**Calculated band gap, volume per atom and bulk modulus of crystals that contain oxygen**

Listed are 9 crystals that contain oxygen with their band gap, volume per atom and bulk modulus, as calculated by r2SCAN in VASP.

```
crystal                    band gap (eV)  volume per atom (Å³)  bulk modulus (GPa)
MgSb2O6 (P4_2/mnm)                   2.0                11.191              192.09
IrO2 (I4_1/amd)                      0.0                12.256              210.34
WTeO6 (P4/mmm)                       1.2                13.491              236.08
Cd2SnO4 (Imma)                       0.8                14.136              136.93
CsSbO3 (cubic perovskite)            0.0                14.141              132.81
AgNbO3 (C2/m)                        2.1                14.229               67.10
BiO2 (rutile)                        0.0                15.408              137.47
AlAsO4 (I-4)                         5.3                16.365               22.39
SnSO (Imma)                          1.3                18.583               68.45
```

Crystals with a higher bulk modulus tend to have a smaller volume per atom, though not without exceptions. One departure from this is found for WTeO6 compared with MgSb2O6. The bulk modulus is higher for WTeO6 (236.08 GPa against 192.09 GPa), but the volume per atom is larger (13.491 Å³ against 11.191 Å³). Of the crystals listed, WTeO6 has the highest bulk modulus, at 236.08 GPa, and AlAsO4 the lowest, at 22.39 GPa.